**Calculated density of states near the Fermi level, maximum zone-centre phonon frequency without LO shift and Debye temperature of crystals of two elements**

For 11 crystals of two elements we calculated the density of states near the Fermi level, maximum zone-centre phonon frequency without LO shift and Debye temperature with WC, using SIESTA 5.4.2, and collected the results in the table below.

```
crystal   structure  DOS within 0.2 eV of the Fermi level (states/eV per atom)  max. phonon at Γ, no LO shift (cm⁻¹)  elastic Debye temperature (K)
WSi2         I4/mmm                                                        0.1                                447.50                         614.16
SrSi2     CdI2 type                                                        0.2                                414.02                         368.30
MgPd         P4/mmm                                                        0.3                                256.21                         305.71
Li3Cu    Cu3Au type                                                        0.4                                456.57                         317.46
TiN       rock salt                                                        0.4                                531.25                         943.09
In3Pb          Cmmm                                                        0.4                                107.33                          77.11
NaGe2     CdI2 type                                                        0.5                                240.65                         234.10
ScS       rock salt                                                        0.5                                321.02                         520.22
TiGa         P4/mmm                                                        0.7                                264.78                         449.88
TiAl         P4/mmm                                                        0.9                                313.12                         557.59
CoCu           R-3m                                                        1.0                                276.30                         446.14
```

Of the crystals listed, TiN has the highest Debye temperature (943.09 K) and In3Pb the lowest (77.11 K). Across the table, a higher maximum zone-centre phonon frequency without LO shift tends to go with a higher Debye temperature. Li3Cu and TiAl are an example where the tendency fails: the maximum zone-centre phonon frequency without LO shift of Li3Cu is higher (456.57 cm⁻¹ against 313.12 cm⁻¹), and still its Debye temperature, 317.46 K, is lower than the 557.59 K found for TiAl. The same happens for SrSi2 and TiGa. Although SrSi2 has a higher maximum zone-centre phonon frequency without LO shift (414.02 cm⁻¹, against 264.78 cm⁻¹ for TiGa), its Debye temperature is lower, at 368.30 K compared with 449.88 K. On average, the Debye temperature is 650.19 K for the 3 crystals that contain titanium, and 360.40 K for the rest.